For 6 crystals with the rock-salt structure, I calculated the volume per atom and density with HF in VASP. The results are in the table below. I should add that the mean atomic mass comes from the formula, not from the calculations.

```
crystal  mean atomic mass (u)  volume per atom (Å³)  density (g/cm³)
BaS                        85                  36.4            3.863
CdS                        72                  22.0            5.450
KCl                        37                  35.0            1.769
NaCl                       29                  24.0            2.019
CaO                        28                  14.4            3.236
LiCl                       21                  18.1            1.948
```

The largest volume per atom belongs to BaS (36.4 Å³), and the smallest volume per atom to CaO (14.4 Å³). Crystals with a larger volume per atom tend, on the whole, to have a higher mean atomic mass as well. This does not hold for KCl and CdS. The volume per atom of KCl is larger, at 35.0 Å³ against 22.0 Å³, but its mean atomic mass is lower, at 37 u against 72 u.